For 10 crystals that contain germanium, the maximum zone-centre phonon frequency without LO shift, elastic constant C11 and elastic constant C44 were calculated with MACE-MPA-0 using MACE, and the results are given below.

```json
[
  {"crystal": "PbGeO3", "structure": "R32", "max. phonon at Γ, no LO shift (cm⁻¹)": 638.0, "C11 (GPa)": 177, "C44 (GPa)": 34.1},
  {"crystal": "CdCu2GeO4", "structure": "P-3m1", "max. phonon at Γ, no LO shift (cm⁻¹)": 628.0, "C11 (GPa)": 117, "C44 (GPa)": 17.2},
  {"crystal": "MgCd2GeO4", "structure": "P3m1", "max. phonon at Γ, no LO shift (cm⁻¹)": 504.4, "C11 (GPa)": 99, "C44 (GPa)": 2.5},
  {"crystal": "Ta3Co3SiGe2", "structure": "P-6", "max. phonon at Γ, no LO shift (cm⁻¹)": 386.4, "C11 (GPa)": 292, "C44 (GPa)": 127.7},
  {"crystal": "Ti3MoGe4", "structure": "R3", "max. phonon at Γ, no LO shift (cm⁻¹)": 281.1, "C11 (GPa)": 209, "C44 (GPa)": 56.5},
  {"crystal": "SiGe2Pb3", "structure": "P3m1", "max. phonon at Γ, no LO shift (cm⁻¹)": 251.6, "C11 (GPa)": 59, "C44 (GPa)": 11.9},
  {"crystal": "PdRuGe", "structure": "P6_3/mmc", "max. phonon at Γ, no LO shift (cm⁻¹)": 247.6, "C11 (GPa)": 272, "C44 (GPa)": 51.0},
  {"crystal": "Pd2Si3Ge", "structure": "Pn-3m", "max. phonon at Γ, no LO shift (cm⁻¹)": 244.6, "C11 (GPa)": 147, "C44 (GPa)": 0.0},
  {"crystal": "Ni3PtGe4", "structure": "R3", "max. phonon at Γ, no LO shift (cm⁻¹)": 197.1, "C11 (GPa)": 150, "C44 (GPa)": 18.1},
  {"crystal": "AgAuPd2Ge2", "structure": "P3m1", "max. phonon at Γ, no LO shift (cm⁻¹)": 165.4, "C11 (GPa)": 110, "C44 (GPa)": 16.5}
]
```

Crystals with a higher elastic constant C11 mostly had a higher elastic constant C44 as well. Pd2Si3Ge and SiGe2Pb3 did not follow this tendency. Pd2Si3Ge had the higher elastic constant C11 of the two (147 GPa against 59 GPa), but its elastic constant C44 of 0.0 GPa was lower than the 11.9 GPa of SiGe2Pb3.